**Band gaps of crystals that contain tellurium**

This page collects calculated band gaps for 18 crystals that contain tellurium. The calculations used HSE06@PBE in GPAW. The geometries come from an earlier relaxation with r2SCAN. Mean atomic masses were not calculated. They were taken from the formulas.

| crystal | structure | band gap (eV) | mean atomic mass (u) |
|---|---|---|---|
| Ge2Bi2Te5 | Cm | 0.408 | 133.47 |
| Bi4TeSeO4 | Cmmm | 0.708 | 110.65 |
| NaLiBi2Te4 | I-4m2 | 0.780 | 119.79 |
| Bi3SbTe5Se | Cm | 0.832 | 146.57 |
| In2Ag2Te3S | C2 | 0.929 | 107.53 |
| Zn3HgTe2Se2 | Pmm2 | 1.090 | 101.23 |
| Cd3Te2Se | P31m | 1.115 | 111.90 |
| Zn5PbTe6 | P3m1 | 1.160 | 108.31 |
| ZnPbTeSe | P3m1 | 1.177 | 119.79 |
| Cs4Te3Se3 | P1 | 1.401 | 115.14 |
| MgZn4CdTe6 | Cm | 1.892 | 96.99 |
| Zn12Te10SeS | P1 | 2.015 | 90.48 |
| Ba2TeS | R-3m | 2.304 | 108.58 |
| MgZnTe2 | Cm | 2.558 | 86.22 |
| Mg3BeTe4 | P-43m | 3.177 | 74.04 |
| BaTeO3 | P2_1/m | 3.873 | 62.59 |
| NaTeHO4 | P2_1/c | 4.254 | 30.80 |
| Ca2WTeO8 | I-4 | 4.791 | 43.30 |

The largest band gap in the table belongs to Ca2WTeO8, at 4.791 eV. The smallest belongs to Ge2Bi2Te5, at 0.408 eV. A larger band gap mostly goes with a lower mean atomic mass here. Compare Cs4Te3Se3 (band gap 1.401 eV, mean atomic mass 115.14 u) with In2Ag2Te3S (band gap 0.929 eV, mean atomic mass 107.53 u). Here the crystal with the larger band gap has the higher mean atomic mass. Among the entries, 4 contain oxygen. Their band gap averages 3.406 eV, while the other crystals average 1.488 eV.